### Density and volume per atom in a set of crystals that contain manganese

Using UPET at the PET-OMat-S level, I obtained the density and volume per atom for 9 crystals that contain manganese, as tabulated below.

| crystal | density (g/cm³) | volume per atom (Å³) |
|---|---|---|
| Mn2CoNiSi2 (P-3m1) | 6.9 | 11.427 |
| Mn3Ga (Pm-3n) | 8.4 | 11.623 |
| SrCaMn2Bi4 (P4mm) | 7.7 | 29.021 |
| MnCuF4 (Cmmm) | 4.3 | 12.536 |
| MgMnF6 (Fm-3m) | 2.8 | 14.136 |
| TiMn2 (P6_3/mmc) | 6.9 | 12.594 |
| CaMn2Bi2 (P-3m1) | 6.7 | 28.057 |
| NbMnSn2 (P2_1) | 8.2 | 19.583 |
| VMn2Sn (Heusler) | 8.5 | 13.686 |

I find the highest density for VMn2Sn and the lowest for MgMnF6, at 8.5 g/cm³ and 2.8 g/cm³ respectively. Sorting the crystals by volume per atom reveals no clear pattern in the density. To convert, I use the relation that density equals mean atomic mass over volume per atom. For masses in u and volumes in Å³, the factor 1.6605 gives the result in g/cm³.